This section reports the Young's modulus, elastic constant C12 and Debye temperature of 7 crystals with the rock-salt structure. The values were calculated with GPAW, using PW91.

| crystal | Young's modulus (GPa) | C12 (GPa) | elastic Debye temperature (K) |
|---|---|---|---|
| NaH | 45.4 | 12.9 | 501.85 |
| SnTe | 67.9 | 3.7 | 216.77 |
| YSe | 86.3 | 21.9 | 274.03 |
| SnS | 80.2 | 16.4 | 284.91 |
| NaF | 76.5 | 22.9 | 475.51 |
| MgO | 283.4 | 91.1 | 903.00 |
| SnSe | 75.5 | 12.0 | 246.42 |

The lowest Debye temperature was calculated for SnTe, 216.77 K, whereas MgO reaches the highest Debye temperature in the set, 903.00 K. When the crystals are compared in pairs, the one with the higher Debye temperature usually also has the higher elastic constant C12. This does not hold for NaH compared with YSe. With a higher Debye temperature, 501.85 K versus 274.03 K, NaH nonetheless has a lower elastic constant C12, 12.9 GPa versus 21.9 GPa. Descending the group for the exchanged element (SnS 284.91 K, SnSe 246.42 K, SnTe 216.77 K), each step lowers the Debye temperature. The mean Debye temperature is 249.37 K among the 3 crystals that contain tin and 538.60 K among those that do not.